## Calculated outward shift of the neighbours, density of states near the Fermi level, defect formation energy and maximum shift of a host atom of point defects in crystals that contain titanium

Calculated values of outward shift of the neighbours, density of states near the Fermi level, defect formation energy and maximum shift of a host atom are given below for 11 point defects in crystals that contain titanium. All were obtained with r2SCAN using VASP.

\begin{tabular}{lrrrrrr}
\hline
crystal & crystal structure & defect & mean outward shift of neighbours (Å) & DOS within 0.4 eV of the Fermi level (states/eV per atom) & defect formation energy (eV) & max. shift of a host atom (Å) \\
\hline
MgTi2O4 & spinel & Ti vacancy, cell of 27 atoms & 0.2 & 0.469 & 1.6 & 0.2 \\
TiNbC2 & P4/mmm & Ti vacancy, cell of 31 atoms & 0.1 & 0.252 & 6.6 & 0.1 \\
Ti2Ta2NbVC6 & Amm2 & C vacancy (site 3 of 6), cell of 23 atoms & 0.1 & 0.365 & 0.7 & 0.1 \\
TiC & rock salt & Ti vacancy, cell of 31 atoms & 0.1 & 0.226 & 9.2 & 0.1 \\
TiVCN & P4/mmm & N-on-C antisite, cell of 32 atoms & 0.1 & 0.500 & -1.5 & 0.1 \\
Ti8N5 & P-4m2 & Ti vacancy (site 3 of 4), cell of 25 atoms & 0.1 & 0.560 & 4.2 & 0.1 \\
Ti6Al16Ir7 & Fm-3m & Ti-on-Al antisite (13-fold site), cell of 29 atoms & 0.0 & 0.447 & -0.2 & 0.0 \\
TiTaAl4 & Amm2 & Al vacancy (site 1 of 4), cell of 35 atoms & 0.0 & 0.402 & 1.7 & 0.1 \\
TiW & CsCl type & W-on-Ti antisite, cell of 32 atoms & 0.0 & 1.351 & -1.0 & 0.0 \\
ZrHf2TiSi8 & C222 & Hf vacancy, cell of 23 atoms & -0.1 & 0.406 & 4.3 & 0.2 \\
HfTiW2O8 & Cmm2 & O vacancy (site 3 of 4), cell of 23 atoms & -0.1 & 0.278 & 5.9 & 0.4 \\
\hline
\end{tabular}

Crystals with a higher density of states near the Fermi level tend to have a lower defect formation energy. This tendency is not followed by the Ti vacancy in Ti8N5 and the C vacancy in Ti2Ta2NbVC6. Although the Ti vacancy in Ti8N5 has the higher density of states near the Fermi level (0.560 states/eV per atom against 0.365 states/eV per atom), its defect formation energy is higher (4.2 eV against 0.7 eV). Among the crystals listed, the Ti vacancy in TiC has the highest defect formation energy, at 9.2 eV, and the N-on-C antisite in TiVCN the lowest, at -1.5 eV.

The defects are taken as neutral, and their energies refer to atoms exchanged with the pure elements.